### Computed electron affinity, ionisation energy and band gap of films with (010) faces

GPAW 26.7.0 calculations at the HSE06@PBE level provide the electron affinity, ionisation energy and band gap listed here for 7 films with (010) faces. All calculations start from structures relaxed with r2SCAN.

| crystal | crystal structure | film | electron affinity (eV) | ionisation energy (eV) | band gap (eV) |
|---|---|---|---|---|---|
| PbSnS2(010) | Amm2 | 8.1 Å | 3.8 | 5.6 | 1.7 |
| Si3Sn(010) | Fmm2 | 9.6 Å, H-capped | 3.5 | 4.8 | 1.3 |
| SiGe(010) | Cm | 7.9 Å, H-capped | 3.1 | 4.9 | 1.8 |
| TaNbO5(010) | P2_1/m | 5.7 Å | 3.1 | 7.3 | 4.2 |
| ZrHfO4(010) | Pc | 15.1 Å | 2.9 | 8.2 | 5.3 |
| PbSO3(010) | P2_1/m | 5.3 Å | 2.5 | 6.9 | 4.4 |
| HfO2(010) | P2_1/c | 7.7 Å | 1.6 | 5.0 | 3.4 |

Ionisation energy and band gap tend to rise together here: a larger band gap mostly comes with a higher ionisation energy. One exception is SiGe(010): its band gap is larger than that of PbSnS2(010) (1.8 eV against 1.7 eV), yet its ionisation energy is lower (4.9 eV against 5.6 eV). With 5.3 eV, ZrHfO4(010) has the largest band gap listed, while Si3Sn(010) has the smallest at 1.3 eV.